Below are the mean nearest-neighbour distance and minimum direct gap of 11 crystals that contain tin. We calculated them with revPBE, using GPAW.

| crystal | structure | mean nearest-neighbour distance (Å) | minimum direct gap (eV) |
|---|---|---|---|
| SnO2 | Fd-3m | 1.93 | 1.4 |
| SiSn3O8 | Cmmm | 1.94 | 1.0 |
| GeSn3O8 | Cmmm | 2.00 | 0.6 |
| TiSnO4 | Cmmm | 2.01 | 1.6 |
| SnPbO3 | cubic perovskite | 2.24 | 2.0 |
| SnC | wurtzite | 2.21 | 0.7 |
| SnO2 | rutile | 2.09 | 0.7 |
| SnC | zinc blende | 2.21 | 0.5 |
| ZrTiSn2O6 | P4mm | 2.03 | 2.2 |
| SnSiO4 | F-43m | 1.69 | 2.7 |
| GeSnO4 | Cmmm | 1.96 | 0.6 |

SnPbO3 has the largest mean nearest-neighbour distance in the table, at 2.24 Å. SnSiO4 has the smallest mean nearest-neighbour distance, at 1.69 Å. There is no clear link between mean nearest-neighbour distance and minimum direct gap in this table. With 2.00 Å and 2.01 Å, GeSn3O8 and TiSnO4 are nearly level in mean nearest-neighbour distance. In minimum direct gap they differ clearly: 0.6 eV against 1.6 eV.